The minimum direct gaps listed here for 6 crystals of three elements are calculated values. We obtained them with BLYP+D3 in SIESTA. Before these calculations, all structures had been relaxed with r2SCAN. No calculation went into the mean atomic mass. It is derived from the formula of each crystal.

\begin{tabular}{lrrr}
\hline
crystal & structure & minimum direct gap (eV) & mean atomic mass (u) \\
\hline
Al4GaSb5 & R3m & 0.7 & 78.6 \\
InAlN2 & Cm & 1.4 & 42.5 \\
Mg2ZnO3 & P-3m1 & 2.7 & 27.0 \\
CaCu2O4 & I4\_1/a & 0.7 & 33.0 \\
CaZnO2 & R-3m & 2.5 & 34.4 \\
Mg2ZnO3 & P-6m2 & 2.7 & 27.0 \\
\hline
\end{tabular}

As a rule, the mean atomic mass is lower where the minimum direct gap is larger. This is a tendency, not a strict law. InAlN2 and CaCu2O4 go against this tendency. InAlN2 has the larger minimum direct gap of the two (1.4 eV against 0.7 eV), yet its mean atomic mass (42.5 u) is higher than that of CaCu2O4 (33.0 u). Averaging the minimum direct gap over the 3 crystals that contain zinc gives 2.6 eV. The same average over the other crystals gives 0.9 eV.